**How crystals of space group Amm2 that contain oxygen compare in band gaps**

Calculations with r2SCAN in VASP 6.6.1 supply the band gaps of 12 crystals of space group Amm2 that contain oxygen, which the following table sets side by side. A prior relaxation with PBEsol fixes the crystal structures used here. We take the mean atomic mass straight from each formula rather than from the calculations.

```
crystal       band gap (eV)  mean atomic mass (u)
HfGe3O8               2.399                  43.7
ZrHf2NbO8             0.000                  55.8
K2NaLiTa4O12          2.754                  51.2
Hf2InTlO6             2.990                  77.2
BaZr2PbO6             3.988                  62.3
Sr2NbSbO6             2.979                  48.6
KZr2TiO6              0.000                  36.5
Sr2ScTaO6             1.799                  49.7
HfPbO3                3.109                  86.7
ZrHf3O8               4.962                  62.9
KLaTi2O6              2.315                  37.0
NbO2F                 2.281                  36.0
```

Crystals with a larger band gap mostly have a higher mean atomic mass as well. The trend does not hold for HfGe3O8 and ZrHf2NbO8. The band gap of HfGe3O8 (2.399 eV) exceeds that of ZrHf2NbO8 (0.000 eV), while the mean atomic mass of HfGe3O8 (43.7 u) is lower than the 55.8 u of ZrHf2NbO8.

A further counterexample comes from BaZr2PbO6 and Hf2InTlO6. BaZr2PbO6 carries the larger band gap (3.988 eV against 2.990 eV), and still its mean atomic mass comes out lower, at 62.3 u compared with 77.2 u for Hf2InTlO6. With a band gap of 2.990 eV against 2.979 eV, Hf2InTlO6 and Sr2NbSbO6 look alike, yet their mean atomic masses differ clearly: 77.2 u for Hf2InTlO6, 48.6 u for Sr2NbSbO6.